# The volume per atom, elastic constant C44 and minimum optical phonon frequency of crystals of space group I-4m2 that contain sulfur

For 10 crystals of space group I-4m2 that contain sulfur, the following table gives the volume per atom, elastic constant C44 and minimum optical phonon frequency as calculated with PET-OMAD-S in UPET. The column for mean atomic mass comes from the formula alone and not from the calculations.

| crystal | volume per atom (Å³) | C44 (GPa) | mean atomic mass (u) | min. optical phonon at Γ (cm⁻¹) |
|---|---|---|---|---|
| Hg3Te2S | 31.34 | 17.30 | 148.2 | 10.2 |
| Cd3Te2S | 30.80 | 19.16 | 104.1 | 31.6 |
| Mg5Se4S | 25.38 | 19.19 | 46.9 | 47.4 |
| CdHg2S3 | 25.12 | 23.84 | 101.6 | 24.2 |
| Cd4HgS5 | 24.85 | 24.43 | 81.1 | 29.3 |
| Sc2GeS4 | 19.92 | 29.61 | 41.5 | 59.5 |
| Zn3Te2S | 24.86 | 34.42 | 80.6 | 50.4 |
| Zn5Te2SeS2 | 23.15 | 37.67 | 72.5 | 45.7 |
| Be2CdS3 | 17.20 | 44.85 | 37.8 | 85.6 |
| Be5SeS4 | 14.69 | 74.90 | 25.2 | 112.2 |

The elastic constant C44 ranges from 17.30 GPa for Hg3Te2S to 74.90 GPa for Be5SeS4. Where the elastic constant C44 is higher, the volume per atom is mostly smaller. Zn3Te2S and Cd4HgS5 go against this tendency: Zn3Te2S has the higher elastic constant C44 (34.42 GPa against 24.43 GPa), yet its volume per atom is larger (24.86 Å³ against 24.85 Å³). The series Zn3Te2S 34.42 GPa, Cd3Te2S 19.16 GPa, Hg3Te2S 17.30 GPa differs only in one element, taken from successive rows of one group, and the elastic constant C44 falls throughout. The mean elastic constant C44 is 43.92 GPa among the 3 crystals that contain selenium and 27.66 GPa among the others.